Data: minimum direct gap, mean nearest-neighbour distance and ionisation energy of 15 films that contain selenium, each value calculated in the unnamed plane-wave code with r2SCAN.

| crystal | crystal structure | film | minimum direct gap (eV) | mean nearest-neighbour distance (Å) | ionisation energy (eV) |
|---|---|---|---|---|---|
| ZnSe(11-20) | wurtzite | 6.1 Å | 2.807 | 2.40 | 6.177 |
| Cd2HgSeS2(010) | Cm | 4.1 Å | 2.045 | 2.49 | 5.971 |
| Zn3Cd3TeSe3S2(10-10) | P31m | 18.9 Å | 1.830 | 2.44 | 5.843 |
| ZnGaAgSe3(010) | Cm | 4.0 Å | 2.294 | 2.38 | 5.760 |
| Ag2SnTe2Se(010) | Cmc2_1 | 6.7 Å | 1.202 | 2.68 | 5.475 |
| Li5Ga5Te8Se2(11-20) | – | 11 Å, Se at the surface | 1.098 | 2.51 | 5.424 |
| SrAgBiSe3(010) | P2_1/m | 4.2 Å | 1.944 | 2.70 | 5.294 |
| Mg6Se5S(010) | C2/m | 17.2 Å | 1.754 | 2.63 | 5.155 |
| RuPSe(010) | P2_1/c | 5.9 Å | 0.422 | 2.31 | 5.061 |
| TlAgSe(010) | Pnma | 6.9 Å | 1.152 | 2.74 | 4.896 |
| ThSeO(100) | P4/nmm | 8.0 Å | 2.164 | 2.53 | 4.842 |
| ScInSe2(11-20) | R3m | 9.6 Å | 1.077 | 2.67 | 4.815 |
| Pb3Se2S(010) | Immm | 9.1 Å | 1.129 | 2.95 | 4.619 |
| Pb7Se2S5(010) | C2/m | 8.5 Å | 0.833 | 2.75 | 4.574 |
| BaSe2(010) | C2/c | 12.0 Å | 0.985 | 2.69 | 4.160 |

In the table, ZnSe(11-20) has the largest minimum direct gap, at 2.807 eV, and RuPSe(010) has the smallest minimum direct gap, at 0.422 eV. A higher ionisation energy generally goes with a larger minimum direct gap. Ag2SnTe2Se(010) and ThSeO(100) run against this tendency. Ag2SnTe2Se(010) has the higher ionisation energy, 5.475 eV against 4.842 eV, but its minimum direct gap, 1.202 eV, is smaller than the 2.164 eV of ThSeO(100). Averaged over the 3 crystals that contain zinc, the minimum direct gap is 2.310 eV. Averaged over the others, it is 1.317 eV.